The table below lists the lattice parameter a and band gap of 8 crystals of space group P2 that contain selenium. All values were calculated with PBE in VASP 6.6.1.

```
crystal     a (Å)  band gap (eV)
SiSnSe4      7.45            0.9
HfSiGeSe6    6.94            0.7
ZrHfGe2Se8   6.61            0.6
TiSiSe4      7.13            0.5
Te5Se        5.81            0.3
HfTi2VSe8    6.57            0.0
TaVTe4Se4    6.25            0.0
AlCuMo2Se8   5.59            0.0
```

In this table, a larger lattice parameter a mostly goes along with a larger band gap. Te5Se and HfTi2VSe8 are one counterexample. The lattice parameter a of HfTi2VSe8 (6.57 Å) is larger than that of Te5Se (5.81 Å), but the band gap of HfTi2VSe8 (0.0 eV) is smaller than that of Te5Se (0.3 eV).